Crystals of space group P-42m that contain oxygen and their lattice parameter a and minimum direct gap

For 10 crystals of space group P-42m that contain oxygen, this entry gives lattice parameter a and minimum direct gap as obtained from PBEsol calculations in VASP. Mean atomic masses in the table come directly from the formulas, not from the calculations.

| crystal | mean atomic mass (u) | a (Å) | minimum direct gap (eV) |
|---|---|---|---|
| Ag8SO3 | 78.6 | 4.7219 | 0.2 |
| Li2AuAsO4 | 43.7 | 4.8038 | 0.4 |
| HfGe3O8 | 43.7 | 4.7007 | 1.8 |
| HfTi3O8 | 37.5 | 4.8358 | 2.5 |
| Hf2TiGeO8 | 50.5 | 5.0324 | 2.9 |
| Zr2HfTiO8 | 44.7 | 5.0465 | 3.4 |
| ZrHf2TiO8 | 52.0 | 5.0240 | 3.4 |
| ZrHf2SiO8 | 50.4 | 4.9798 | 3.9 |
| ZrHf2GeO8 | 54.1 | 5.0177 | 4.0 |
| Zr3HfO8 | 48.3 | 5.0606 | 4.2 |

A larger minimum direct gap goes, on the whole, with a larger lattice parameter a. Compared with Hf2TiGeO8, ZrHf2SiO8 has a larger minimum direct gap, 3.9 eV against 2.9 eV. Even so, its lattice parameter a of 4.9798 Å is smaller than that of Hf2TiGeO8, 5.0324 Å. The 5 crystals that contain zirconium have a mean lattice parameter a of 5.0257 Å. The others average 4.8189 Å.